In this exercise we look at 14 crystals that contain silicon. Their minimum direct gap, density and volume per atom were calculated with MS1, using VASP 6.6.1, and are listed in the table. Only the formula is needed for the mean atomic mass, so it does not depend on the calculations.

```
crystal     structure  minimum direct gap (eV)  mean atomic mass (u)  density (g/cm³)  volume per atom (Å³)
CdSiAs2         I-42d                      1.1                  72.6              5.0                24.073
SiSn           P6_3mc                      0.8                  73.4              4.5                27.369
Si9Ge             I-4                      1.8                  32.5              2.6                20.437
Si9Sn             I-4                      1.7                  37.1              2.9                21.389
CdSiP2          I-42d                      1.8                  50.6              3.9                21.332
SiC            P6_3mc                      3.8                  20.0              3.2                10.401
SiO2             Pa-3                      5.1                  20.0              4.5                 7.374
Si9C              I-4                      1.6                  26.5              2.5                17.720
Li2CdSiTe4      I-42m                      1.7                  83.1              4.5                30.565
SiS2            I-42d                      4.1                  30.7              2.2                23.010
Si3N4          P6_3/m                      5.2                  20.0              3.2                10.450
CdCu2SiTe4      I-42m                      0.7                  97.2              5.9                27.602
Si3GeO8          Pmmm                      4.7                  23.7              4.8                 8.226
SiGe            P-6m2                      0.7                  50.4              3.9                21.370
```

A higher mean atomic mass mostly goes with a larger volume per atom in this table. Compare CdSiP2 with SiS2. The mean atomic mass of CdSiP2 is higher (50.6 u against 30.7 u), while its volume per atom is smaller (21.332 Å³ against 23.010 Å³). Another case to look at is Si3GeO8 compared with Si3N4. Although Si3GeO8 has the higher mean atomic mass of the two, at 23.7 u against 20.0 u, its volume per atom is smaller: 8.226 Å³ for Si3GeO8, 10.450 Å³ for Si3N4. Grouping the crystals helps here: the 4 that contain cadmium have a mean volume per atom of 25.893 Å³, the rest a mean of 16.775 Å³.